### Calculated mean nearest-neighbour distance and formation energy for crystals that contain gold

Below are mean nearest-neighbour distance and formation energy for 14 crystals that contain gold. They come from calculations with PBEsol, carried out in VASP 6.6.1.

<table>
<tr><th>crystal</th><th>structure</th><th>mean nearest-neighbour distance (Å)</th><th>formation energy (eV/atom)</th></tr>
<tr><td>AuSn2Sb2</td><td>Aea2</td><td>2.88</td><td>-0.02</td></tr>
<tr><td>AuPt3</td><td>Cmmm</td><td>2.79</td><td>0.04</td></tr>
<tr><td>Au2C3I</td><td>R-3m</td><td>2.11</td><td>1.60</td></tr>
<tr><td>In6Au2Pb</td><td>P-3m1</td><td>2.88</td><td>-0.12</td></tr>
<tr><td>Zr4CuAuSe8</td><td>F-43m</td><td>2.51</td><td>-1.06</td></tr>
<tr><td>Al4NiAu</td><td>Cccm</td><td>2.55</td><td>-0.37</td></tr>
<tr><td>In4Au</td><td>C2/m</td><td>2.93</td><td>-0.06</td></tr>
<tr><td>Na6AgAuO2</td><td>Fm-3m</td><td>2.48</td><td>-0.70</td></tr>
<tr><td>LiAlCuAu</td><td>F-43m</td><td>2.61</td><td>-0.33</td></tr>
<tr><td>Y3CuAu2</td><td>P-3m1</td><td>2.99</td><td>-0.65</td></tr>
<tr><td>Cu3AuSn4</td><td>P-3m1</td><td>2.60</td><td>-0.11</td></tr>
<tr><td>V2CrAu</td><td>P4/mmm</td><td>2.54</td><td>-0.01</td></tr>
<tr><td>Au2HgN</td><td>P4/mmm</td><td>2.20</td><td>0.84</td></tr>
<tr><td>In3Ag2Au3Pd4</td><td>P-3m1</td><td>2.75</td><td>-0.31</td></tr>
</table>

Across these crystals, the mean nearest-neighbour distance does not follow the formation energy in any obvious way. For the 4 entries that contain copper, the mean formation energy is -0.54 eV/atom. The remaining entries give 0.09 eV/atom. The calculations do not establish that each of these crystals can be made. Some of them are, for now, only on paper.